**Computed volume per atom, effective hole mass, formation energy and effective electron mass of crystals of space group Pm**

We report the volume per atom, effective hole mass, formation energy and effective electron mass of 13 crystals of space group Pm. All values were computed with LDA in CP2K.

```
crystal	volume per atom (Å³)	hole mass (mₑ)	formation energy (eV/atom)	electron mass (mₑ)
Si7PbC8	10.8	0.6	0.04	0.28
Al2In2SbAsP2	24.9	0.1	-0.28	0.09
AlGa5As6	22.2	0.1	-0.36	0.04
Sc2AlGa4InAs8	24.2	0.2	-0.40	0.07
Al4Te2SeS	26.3	0.5	-0.59	0.49
Si3GeC2N8	9.0	1.0	-0.60	0.55
Zn2CdHgS4	21.5	0.2	-0.67	0.09
Si2Ge3SnN8	11.9	1.2	-0.68	0.35
Zn4TeSeS2	21.5	0.3	-0.70	0.13
ScAlIn2N4	13.5	0.5	-1.00	0.24
Sc3SbTe3Se3	26.5	0.3	-1.12	0.78
Mg2ZnAl2Si3N8	10.3	1.0	-1.34	0.44
TiCdH2O4	9.1	1.0	-2.09	1.49
```

Crystals with a larger volume per atom tend to have a smaller effective hole mass. The trend is not strict. Al4Te2SeS and Zn2CdHgS4 form an exception. Al4Te2SeS leads in volume per atom, with 26.3 Å³ against 21.5 Å³. Its effective hole mass is larger nonetheless, with 0.5 mₑ against 0.2 mₑ. The comparison of Sc3SbTe3Se3 with AlGa5As6 gives another counterexample. For Sc3SbTe3Se3, the volume per atom is 26.5 Å³, and for AlGa5As6, it is 22.2 Å³. Despite the larger volume per atom, Sc3SbTe3Se3 has an effective hole mass of 0.3 mₑ, which is larger than the 0.1 mₑ of AlGa5As6. The volume per atom reaches its maximum of 26.5 Å³ for Sc3SbTe3Se3. Its minimum, 9.0 Å³, belongs to Si3GeC2N8. The 4 crystals that contain silicon have a mean volume per atom of 10.5 Å³. The remaining crystals average 21.1 Å³.